# The densities of states near the Fermi level of crystals that contain silicon

The following table presents calculated values of the densities of states near the Fermi level for 16 crystals that contain silicon. The calculations were performed in VASP with r2SCAN. Unlike the other columns, the mean atomic mass is not calculated but is determined by the formula alone.

| crystal | DOS within 0.2 eV of the Fermi level (states/eV per atom) | mean atomic mass (u) |
|---|---|---|
| VSi2 (P6_422) | 0.54 | 35.7 |
| SiGe5Sn4 (Imm2) | 0.05 | 86.6 |
| Ti3SiCN3 (P4mm) | 0.29 | 28.2 |
| Nb2Si3C5 (R3m) | 0.20 | 33.0 |
| Zr3Ti3SiGe2 (P-62m) | 0.56 | 65.6 |
| TaNiSi (half-Heusler) | 0.68 | 89.2 |
| SiGe5Sn2 (R3m) | 0.03 | 78.6 |
| NiIrSi (half-Heusler) | 0.79 | 93.0 |
| VWSi4 (C2/m) | 0.31 | 57.9 |
| TaWSi2Ge2 (P4mm) | 0.22 | 94.4 |
| TiSi (CsCl type) | 1.44 | 38.0 |
| Si6GeC (R3m) | 0.04 | 31.6 |
| V2SiP2S2 (P-6m2) | 0.45 | 36.6 |
| Si5GePb2 (Cm) | 0.07 | 78.4 |
| Si4GeC5 (Cm) | 0.09 | 24.5 |
| Ni3Cu3Si2 (R-3m) | 0.38 | 52.9 |

No clear connection between the density of states near the Fermi level and the mean atomic mass can be discerned in these data. Among the 3 crystals that contain titanium, the density of states near the Fermi level averages 0.76 states/eV per atom, whereas the remaining crystals average 0.30 states/eV per atom.